The table below lists the shear modulus, formation energy, bulk modulus and elastic constant C44 of 9 crystals that contain palladium, all calculated with SevenNet-l3i5 in SevenNet.

```
crystal,shear modulus (GPa),formation energy (eV/atom),bulk modulus (GPa),C44 (GPa)
Cd7Pd3 (Im-3m),10.24,-0.2259,65,8.6
AgAu2Pd (P-6m2),28.99,-0.0557,145,25.7
NiCu2PdSn4 (P-3m1),15.55,-0.2080,85,36.3
AlGaCoPd (P4mm),36.49,-0.6004,181,38.6
Fe2Ag3Pd3 (P4mm),33.49,0.1030,118,49.9
Co2NiPdSn4 (P-3m1),22.71,-0.1843,117,52.7
Co12PdIr3 (P-6m2),74.62,0.0352,211,61.8
Mg3Ni8Pd (P-4m2),57.88,-0.1854,140,68.4
Pd3Rh (Cu3Au type),60.18,0.0849,178,91.3
```

The elastic constant C44 and the shear modulus tend to rise together: a higher elastic constant C44 mostly goes with a higher shear modulus. Compare Co2NiPdSn4 with AlGaCoPd. The elastic constant C44 is 52.7 GPa for Co2NiPdSn4 and 38.6 GPa for AlGaCoPd, so Co2NiPdSn4 has the higher elastic constant C44, but its shear modulus is lower: 22.71 GPa against 36.49 GPa. Of the crystals listed, Pd3Rh has the highest elastic constant C44 (91.3 GPa) and Cd7Pd3 the lowest (8.6 GPa).